A computational survey of mean nearest-neighbour distance and density in crystals that contain tin

I calculated the mean nearest-neighbour distance and density of 15 crystals that contain tin with PBEsol in VASP 6.6.1 and list the results in the table below. I list the mean atomic mass for reference. It follows from the chemical formula rather than from the calculations.

```
crystal     structure  mean nearest-neighbour distance (Å)  mean atomic mass (u)  density (g/cm³)
Au2SnTe3         Imm2                               2.7102                   149              7.8
CdSnSb2        Pmn2_1                               2.7865                   119              5.7
GeSn7              Cm                               2.7425                   113              5.6
Sn2TeSe        P4/nmm                               2.9739                   111              6.4
HfSnSe4         P-4m2                               2.6469                   102              7.0
Co3Ag3Sn2          Pm                               2.6489                    92             10.1
CoCu2SnSe4       Fmm2                               2.3701                    78              5.9
NbNi4Sn         F-43m                               2.5136                    74              9.7
Mn3Sn          I4/mmm                               2.6586                    71              8.6
Hf3SnO8          C2/m                               2.0704                    65              8.8
Mg2Sn        P6_3/mmc                               2.9597                    56              4.1
SiSnS3            R3c                               2.2065                    49              3.1
Si7Sn3C2           Cm                               2.1459                    48              4.4
SnSiO4           C2/c                               1.7193                    35              3.2
SnSiO4           Pmma                               1.7101                    35              2.6
```

At the upper end of the mean nearest-neighbour distance values lies Sn2TeSe with 2.9739 Å. At the lower end lies SnSiO4 (Pmma) with 1.7101 Å. I observe a tendency for the mean atomic mass to increase along with the mean nearest-neighbour distance, with some exceptions. Compare Mg2Sn and HfSnSe4. The mean nearest-neighbour distance of Mg2Sn is larger (2.9597 Å against 2.6469 Å), but its mean atomic mass is lower (56 u against 102 u), contrary to the tendency.